# Density, Poisson's ratio, bulk modulus and maximum zone-centre phonon frequency without LO shift for a set of crystals that contain hafnium

For 14 crystals that contain hafnium, the density, Poisson's ratio, bulk modulus and maximum zone-centre phonon frequency without LO shift were calculated with PET-MAD-S 1.6, using UPET. The values are given in the table below.

| crystal | density (g/cm³) | Poisson's ratio | bulk modulus (GPa) | max. phonon at Γ, no LO shift (cm⁻¹) |
|---|---|---|---|---|
| Zr4Hf3N7 (Immm) | 9.916 | 0.246 | 214 | 504.21 |
| HfMoN2 (Pnnm) | 11.409 | 0.260 | 301 | 623.81 |
| HfTi2N3 (I4/mmm) | 8.428 | 0.245 | 239 | 576.48 |
| HfNbN2 (Pmm2) | 10.973 | 0.202 | 263 | 616.44 |
| Zr2HfNb2N5 (R3m) | 8.869 | 0.281 | 224 | 530.89 |
| ZrHf4N5 (I4/mmm) | 12.389 | 0.255 | 225 | 509.81 |
| HfSi3Ge2N8 (Cc) | 5.132 | 0.285 | 188 | 1025.82 |
| Zr2HfN3 (I4/mmm) | 9.301 | 0.241 | 214 | 490.61 |
| HfRuWC (P-6m2) | 14.330 | 0.310 | 246 | 616.32 |
| HfNb2WN4 (P-6m2) | 11.702 | 0.247 | 265 | 666.91 |
| Ba3HfSn2O9 (P-3m1) | 7.546 | 0.229 | 157 | 782.38 |
| BaHfBiAs (R3m) | 8.289 | 0.221 | 56 | 164.19 |
| HfTiN2 (P4/nmm) | 9.826 | 0.247 | 228 | 599.03 |
| HfMoAs4 (Cm) | 8.562 | 0.245 | 106 | 258.25 |

The lowest bulk modulus is obtained for BaHfBiAs, with 56 GPa, and the highest for HfMoN2, with 301 GPa. A higher density tends to go with a higher bulk modulus in this table. This does not hold for Zr4Hf3N7 and HfTi2N3. The density of Zr4Hf3N7 is higher (9.916 g/cm³ against 8.428 g/cm³), but its bulk modulus is lower (214 GPa against 239 GPa). For the 10 crystals that contain nitrogen, the mean bulk modulus is 236 GPa. For the remaining crystals it is 141 GPa.